## Ionisation energy and minimum direct gap for films with (001) faces that contain oxygen

This page gathers ionisation energy and minimum direct gap for 9 films with (001) faces that contain oxygen. None of these numbers are measured. They come from HSE06@PBE calculations run in GPAW. The geometries come from an earlier relaxation with PBEsol.

```
crystal,crystal structure,film,ionisation energy (eV),minimum direct gap (eV)
Ca3Mo3S4O8(001),–,"8 Å, S at the surface",7.108,2.90
MgTa2O6(001),P4_2/mnm,4.6 Å,8.711,3.66
ZnO(001),rock salt,10.7 Å,6.498,3.79
ZrO2(001),P4_2/mnm,4.9 Å,5.901,4.37
MgGeO3(001),C2/m,18.7 Å,7.789,4.42
Zn2Te3O8(001),C2/c,5.8 Å,7.055,4.88
HfO2(001),rutile,11.2 Å,6.706,5.14
Ta2ZnO6(001),C2,5.8 Å,7.276,5.74
ZrSiO4(001),I4_1/a,5.2 Å,8.691,6.31
```

We do not see any clear link between ionisation energy and minimum direct gap for these crystals. The highest ionisation energy in the table belongs to MgTa2O6(001) (8.711 eV). The lowest ionisation energy belongs to ZrO2(001) (5.901 eV).